### Crystals that contain chlorine, calculated minimum direct gap, transverse speed of sound, longitudinal speed of sound and elastic constant C44

We calculated the minimum direct gap, transverse speed of sound, longitudinal speed of sound and elastic constant C44 of 11 crystals that contain chlorine with PBEsol, using VASP. The results are collected in the table.

```
crystal                     minimum direct gap (eV)  transverse speed of sound (km/s)  longitudinal speed of sound (km/s)  C44 (GPa)
Rb2SeCl6 (Fm-3m)                               2.69                              1.58                                2.79        9.2
Li3Cl2F (I4/mmm)                               6.21                              3.11                                5.12       22.8
Cs2SnCl6 (Fm-3m)                               2.61                              1.31                                2.32        7.4
K3BrCl2 (I4/mmm)                               4.67                              2.00                                3.58        5.9
KClF2 (R-3m)                                   3.50                              1.61                                3.47       11.3
Cs2GeCl6 (Fm-3m)                               2.18                              1.35                                2.41        7.5
Rb2PbCl6 (Fm-3m)                               1.16                              1.32                                2.42        8.2
CsRbICl (P4mm)                                 4.10                              1.18                                2.21        2.5
Cs2PbCl6 (Fm-3m)                               1.32                              1.21                                2.16        7.2
K2PtCl6 (Fm-3m)                                1.70                              1.54                                2.77        9.8
CsGeCl3 (cubic perovskite)                     0.59                              2.14                                3.83       12.1
```

The elastic constant C44 ranged from 2.5 GPa for CsRbICl to 22.8 GPa for Li3Cl2F. On the whole, the elastic constant C44 tended to be higher where the transverse speed of sound was higher. K3BrCl2 and Rb2PbCl6 went against the tendency. The transverse speed of sound was higher for K3BrCl2 (2.00 km/s) than for Rb2PbCl6 (1.32 km/s), while the elastic constant C44 of K3BrCl2 (5.9 GPa) was lower than that of Rb2PbCl6 (8.2 GPa). In the series Cs2GeCl6 7.5 GPa, Cs2SnCl6 7.4 GPa, Cs2PbCl6 7.2 GPa, where one element moved down its group, the elastic constant C44 decreased at every step.